Effective hole mass, formation energy, density and volume per atom computed for crystals of three elements

Here are 9 crystals of three elements. For each I give the effective hole mass, formation energy, density and volume per atom as I calculated them at the r2SCAN level with VASP.

```
crystal   structure  hole mass (mₑ)  formation energy (eV/atom)  density (g/cm³)  volume per atom (Å³)
Zn6SeS5        P3m1            0.46                      -0.951            4.353                20.079
Ca4CI4       I4/mmm            0.48                      -1.192            4.205                29.835
CuInS2        P-4m2            0.24                      -0.647            4.746                21.210
WMoO6          P2_1            1.65                      -2.211            5.677                13.741
Li2SnTe3         Cc            0.46                      -0.701            4.355                32.752
MgZn4O5      P6_3mc            0.99                      -1.915            5.122                11.860
Pb6SeS5       P-6m2            0.30                      -0.571            6.230                32.927
MgZn3O4      Cmc2_1            0.83                      -1.981            4.982                11.851
Y3Sc4N7        R-3m            0.37                      -2.082            5.038                12.822
```

The effective hole mass ranges from 0.24 mₑ for CuInS2 up to 1.65 mₑ for WMoO6. I see a general trend: a larger effective hole mass usually comes with a lower formation energy. One case that goes against this is Ca4CI4 and Y3Sc4N7: Ca4CI4 has the larger effective hole mass of the two (0.48 mₑ against 0.37 mₑ), yet its formation energy of -1.192 eV/atom is higher than the -2.082 eV/atom of Y3Sc4N7. Split by whether they contain oxygen, the crystals give mean effective hole masses of 1.16 mₑ (those 3) and 0.39 mₑ (the rest).